## Density of states near the Fermi level and maximum atomic spin moment in a set of crystals that contain carbon

This table holds calculated density of states near the Fermi level and maximum atomic spin moment for 6 crystals that contain carbon. The method was PBE, run in CP2K. Before these calculations, each crystal structure had been relaxed with LDA. The mean atomic mass is not a calculated result. It follows directly from the formula.

| crystal | DOS within 0.2 eV of the Fermi level (states/eV per atom) | max. spin moment of an atom (μB) | mean atomic mass (u) |
|---|---|---|---|
| TaNbCrC3 (I4mm) | 0.33 | 2.3 | 60.3 |
| TaNbCr2CN3 (P4mm) | 0.40 | 2.6 | 54.0 |
| Ti3V3C4 (P3m1) | 0.46 | 0.8 | 34.4 |
| Fe2CO (R-3m) | 0.86 | 2.0 | 34.9 |
| Cr2CO (R-3m) | 0.91 | 1.5 | 33.0 |
| Mn2CO (R-3m) | 0.37 | 2.9 | 34.5 |

On the whole, a crystal with a higher density of states near the Fermi level has a smaller maximum atomic spin moment. This is a tendency, not a law. TaNbCr2CN3 is an exception. Its density of states near the Fermi level is higher than that of TaNbCrC3 (0.40 states/eV per atom against 0.33 states/eV per atom). Yet its maximum atomic spin moment is larger: 2.6 μB against 2.3 μB. Of all the crystals here, Mn2CO has the largest maximum atomic spin moment: 2.9 μB. At the other end sits Ti3V3C4, with 0.8 μB.